Calculated values of elastic constant C44, bulk modulus and elastic constant C11 for 12 crystals that contain oxygen follow. All runs used PBEsol in VASP 6.6.1.

```
crystal,structure,C44 (GPa),bulk modulus (GPa),C11 (GPa)
MgO,rock salt,146,161.2,300.1
SrCa3O4,R-3m,78,111.4,205.1
Sr2ZrSnO6,Fm-3m,78,162.2,319.5
HfZn2SnO6,R3,77,184.8,313.7
WO3,ReO3 type,69,246.8,648.6
LaEuO3,P3m1,67,124.0,214.4
Ta2Zn2O7,Fd-3m,64,149.4,271.7
Zn3CdO4,R-3m,58,174.7,254.9
Sc2SeSO,P6_3mc,34,96.0,182.1
K2SrSb2O7,I4/mmm,32,94.3,241.5
BaMoO4,I4_1/a,28,63.4,97.4
CaAg2GeO4,I-42m,4,94.9,119.0
```

The bulk modulus tends to be higher where the elastic constant C11 is higher. MgO runs against this: its elastic constant C11 is higher than that of Zn3CdO4 (300.1 GPa against 254.9 GPa), but its bulk modulus is lower (161.2 GPa against 174.7 GPa). The bulk modulus is highest for WO3 (246.8 GPa) and lowest for BaMoO4 (63.4 GPa).